Antimony-doped crystals that contain sulfur: calculated distance to the site's neighbours and change in volume per atom

For 10 antimony-doped crystals that contain sulfur, distance to the site's neighbours and change in volume per atom were computed using PBEsol in VASP 6.6.1, and the results are collected below.

```
crystal     crystal structure                      defect  mean distance to neighbours (Å)  change in volume (%)
MgZnCd2S4                P3m1  Sb-doped, cell of 32 atoms                            2.728                 2.671
PdPtS2                   Pmm2  Sb-doped, cell of 32 atoms                            2.586                 2.446
Cd8SeS7                  Cmmm  Sb-doped, cell of 32 atoms                            2.855                 2.183
Zn5CdSe3S3               P3m1  Sb-doped, cell of 36 atoms                            2.552                 2.066
Zn5Te4S                   R3m  Sb-doped, cell of 40 atoms                            2.853                 1.837
PbSnS2                   Pmmm  Sb-doped, cell of 24 atoms                            3.006                 1.698
Hg4Se3S                  P3m1  Sb-doped, cell of 32 atoms                            2.700                 1.639
Ag3AsS3                   R3c  Sb-doped, cell of 28 atoms                            2.491                 1.253
ZrHfS4                 P2_1/m  Sb-doped, cell of 24 atoms                            2.671                 1.247
Sn2SeS3                  Ima2  Sb-doped, cell of 24 atoms                            2.983                -0.158
```

Of all entries, Sb-doped MgZnCd2S4 has the largest change in volume per atom (2.671 %) and Sb-doped Sn2SeS3 the smallest (-0.158 %). For these entries, change in volume per atom and distance to the site's neighbours appear unrelated. Mean change in volume per atom: 2.307 % for the 3 crystals that contain cadmium, 1.423 % for all others.